## Crystals that contain lead, minimum direct gaps

Calculated minimum direct gaps for 12 crystals that contain lead (LDA, FLEUR). These calculations use geometries relaxed earlier with r2SCAN+rVV10. The mean atomic mass is not a calculated result but follows from the formula.

```
crystal	minimum direct gap (eV)	mean atomic mass (u)
PbSe (Cmcm)	0.713	143.09
Pb2TeSe (Pmn2_1)	0.417	155.24
PbO (zinc blende)	0.517	111.60
PbI2 (P3m1)	2.053	153.67
PbI2 (CdI2 type)	2.058	153.67
Pb4Sb2Te2S5 (R-3m)	0.154	114.45
PbTe (Cmcm)	0.891	167.40
HgPbS2 (P3m1)	0.739	117.98
Pb4Te2SeS (Pm)	0.549	149.38
PbS (Cmcm)	0.996	119.63
CdPbO2 (P4/nmm)	1.583	87.90
Pb2SeS (Amm2)	0.827	131.36
```

The minimum direct gap does not follow the mean atomic mass in any obvious way across these crystals. Mean minimum direct gap: 0.503 eV for the 4 crystals that contain tellurium, 1.186 eV for the rest.